### Table of maximum atomic spin moments for crystals of space group Cm

This table records the maximum atomic spin moments calculated for 8 crystals of space group Cm. FLEUR was used with LDA throughout. Before these calculations, all structures had been relaxed with PBEsol. Unlike the other columns, the mean atomic mass followed directly from the chemical formula.

```
crystal     max. spin moment of an atom (μB)  mean atomic mass (u)
MnFe2Ni2Pd                              2.86                    65
MnZnS2                                  3.78                    46
TiCrCN                                  1.26                    31
CoCu5Pt                                 1.45                    82
CoNi2Cu3                                1.47                    61
CoNi2Ag3                                1.66                    83
Co2NiRu                                 0.98                    69
Co2CuAg                                 1.57                    72
```

The maximum atomic spin moment and the mean atomic mass appeared unrelated across the table. Averaged over the 5 crystals that contain cobalt, the maximum atomic spin moment was 1.43 μB. For the rest it was 2.63 μB. The maximum atomic spin moment ranged from 0.98 μB for Co2NiRu to 3.78 μB for MnZnS2.